**Computed estimated Vickers hardness and longitudinal speed of sound of crystals that contain indium**

Below are 14 crystals that contain indium. For each one, the table shows the estimated Vickers hardness and longitudinal speed of sound that come out of our PBEsol calculations in Quantum ESPRESSO 7.5.

```
crystal         structure  estimated Vickers hardness (GPa)  longitudinal speed of sound (km/s)
AlIn2Si3C3N3         P31m                                17                                 8.3
GaIn3N4             P-43m                                 9                                 5.8
InBP2                P3m1                                 7                                 5.8
AlGaInP3             P3m1                                 6                                 5.9
In3BP4              P-43m                                 6                                 5.4
InSiP                 R3m                                 6                                 5.5
AlIn3P4             P-4m2                                 5                                 5.3
Al3In2As4P           Imm2                                 5                                 5.1
Ga2InSbAs2          I-4m2                                 5                                 4.3
InP           zinc blende                                 5                                 4.8
AlIn2As3            I-4m2                                 5                                 4.5
Al2In2Sb3As          Pmm2                                 4                                 4.1
In4Sb3P             P-43m                                 3                                 3.7
In6Sb5P              Pmm2                                 3                                 3.6
```

AlIn2Si3C3N3 has the highest longitudinal speed of sound in the table, 8.3 km/s, and In6Sb5P has the lowest, 3.6 km/s. The table shows a clear tendency. Crystals whose longitudinal speed of sound is higher mostly have an estimated Vickers hardness that is higher too. AlGaInP3 breaks this: its longitudinal speed of sound is 5.9 km/s against 5.8 km/s for GaIn3N4, so it has the higher longitudinal speed of sound, yet its estimated Vickers hardness of 6 GPa is lower than the 9 GPa of GaIn3N4. Among these crystals, 4 contain antimony. Their longitudinal speed of sound averages 3.9 km/s, compared with 5.6 km/s for the others.